The following 12 crystals that contain nickel are shown with densities of states near the Fermi level. The calculations used PBE and were run in Quantum ESPRESSO 7.5. The structures were relaxed with LDA before these calculations. Unlike the other values, the mean atomic mass follows directly from the formula.

| crystal | mean atomic mass (u) | DOS within 0.2 eV of the Fermi level (states/eV per atom) |
|---|---|---|
| NiSi (Pnma) | 43.4 | 0.258 |
| NiAs2 (Pnnm) | 69.5 | 0.400 |
| Al5Ni2 (R-3m) | 36.0 | 0.374 |
| Co2NiSn6 (P-3m1) | 98.8 | 0.360 |
| TiNi2PdSi4 (Pm) | 48.0 | 0.560 |
| Fe2NiPdPt2 (Cm) | 111.2 | 0.876 |
| Ni2B (I4/mcm) | 42.7 | 0.587 |
| Al6NiCu (P-6m2) | 35.5 | 0.501 |
| NiPdSi2 (P4mm) | 55.3 | 0.275 |
| Al2Ni4BiSb (Pm) | 77.4 | 0.403 |
| NiIrSi2 (P4mm) | 76.8 | 0.396 |
| Co2NiSi6 (P-3m1) | 38.3 | 0.220 |

The mean atomic mass and the density of states near the Fermi level show no clear relation here. Fe2NiPdPt2 has the highest density of states near the Fermi level in the table, 0.876 states/eV per atom. Co2NiSi6 has the lowest density of states near the Fermi level, 0.220 states/eV per atom.